Table: mean nearest-neighbour distance and density of states near the Fermi level of films with (001) faces

The table below gives the mean nearest-neighbour distance and density of states near the Fermi level of 11 films with (001) faces, all calculated with PBE in VASP.

| crystal | crystal structure | film | mean nearest-neighbour distance (Å) | DOS within 0.2 eV of the Fermi level (states/eV per atom) |
|---|---|---|---|---|
| Pt(001) | fcc | 15.9 Å | 2.7857 | 1.98 |
| Fe2Co(001) | – | 12 Å, Fe at the surface | 2.4312 | 0.79 |
| YS(001) | rock salt | 11.1 Å | 2.7343 | 0.52 |
| HfNi(001) | Cmcm | 4.1 Å | 2.4937 | 1.02 |
| YSb(001) | rock salt | 15.5 Å | 3.0612 | 0.12 |
| Cu(001) | fcc | 14.5 Å | 2.5505 | 0.32 |
| Pd(001) | fcc | 11.6 Å | 2.7716 | 2.21 |
| AlNi(001) | P2_13 | 9.3 Å | 2.4099 | 0.37 |
| Ta4N5(001) | I4/m | 8.6 Å | 2.0723 | 0.35 |
| VPt2(001) | Immm | 12.6 Å | 2.7000 | 1.17 |
| Au(001) | fcc | 8.3 Å | 2.9178 | 0.32 |

The density of states near the Fermi level ranges from 0.12 states/eV per atom for YSb(001) up to 2.21 states/eV per atom for Pd(001). The density of states near the Fermi level and the mean nearest-neighbour distance seem to vary quite independently of each other in these crystals.